This table holds shear modulus and formation energy of 9 crystals that contain copper. Each value is a PET-OMAD-S result from UPET 0.3.1.

\begin{tabular}{lrr}
\hline
crystal & shear modulus (GPa) & formation energy (eV/atom) \\
\hline
LiCuBr2 (Pmn2\_1) & 7.5 & -0.9721 \\
In2CuAgSe4 (I-4) & 15.6 & -0.3801 \\
Cu2HgPbSeS3 (Cm) & 18.6 & -0.2202 \\
Al6Cu2Ag (P2/m) & 36.4 & 0.0490 \\
MgCuSn (half-Heusler) & 36.5 & -0.1988 \\
Cu6Ag (C2/m) & 44.0 & 0.0486 \\
TiCu (Pnma) & 46.6 & -0.0657 \\
AlCu6Ge (Pmm2) & 50.4 & -0.1210 \\
CuIr (R-3m) & 111.0 & 0.0776 \\
\hline
\end{tabular}

The table shows a tendency: a higher formation energy goes mostly with a higher shear modulus. Al6Cu2Ag and AlCu6Ge go against this. Al6Cu2Ag has the higher formation energy (0.0490 eV/atom against −0.1210 eV/atom), yet its shear modulus is lower: 36.4 GPa against 50.4 GPa. The formation energy ranges from −0.9721 eV/atom for LiCuBr2 to 0.0776 eV/atom for CuIr.